**Crystals that contain carbon, computed density and mean nearest-neighbour distance**

For 12 crystals that contain carbon, density and mean nearest-neighbour distance were calculated with PBEsol, using VASP. The results are tabulated below. Atomic masses were taken from the formulas. They are not calculation output.

```
crystal    structure  density (g/cm³)  mean atomic mass (u)  mean nearest-neighbour distance (Å)
SnH5CI3N2       Amm2            3.682                 45.37                                 1.70
MgSnSeC         Aem2            4.676                 58.50                                 2.25
Ti2SnCN2        P3m1            6.616                 42.41                                 2.16
NbCrCN        P4/mmm            7.162                 42.73                                 2.09
Zr2MoC2N        P3m1            7.546                 52.74                                 2.24
Nb3CO2         P-3m1            8.083                 53.79                                 2.19
TaNb3C4         Imm2            9.296                 63.46                                 2.25
Cd6PtRuC2     P4/mmm            9.687                 99.46                                 2.38
TaVC2       I4_1/amd           10.633                 63.98                                 2.12
TiWC            Cmmm           10.754                 81.24                                 2.06
Ta3CrC2     P6_3/mmc           13.703                103.14                                 2.27
WC         rock salt           15.808                 97.93                                 2.17
```

A higher density generally goes with a higher mean atomic mass, though not in every case. Ti2SnCN2 and SnH5CI3N2 break the pattern. Density: 6.616 g/cm³ for Ti2SnCN2, 3.682 g/cm³ for SnH5CI3N2. Mean atomic mass: 42.41 u for Ti2SnCN2, 45.37 u for SnH5CI3N2, so the mean atomic mass of Ti2SnCN2 is lower. Why SnH5CI3N2 is less dense than Ti2SnCN2 even with heavier atoms: each atom of SnH5CI3N2 has 20.465 Å³, each atom of Ti2SnCN2 only 10.645 Å³. As density is mean atomic mass over volume per atom, that accounts for it. At the top of the density range is WC with 15.808 g/cm³. At the bottom is SnH5CI3N2 with 3.682 g/cm³.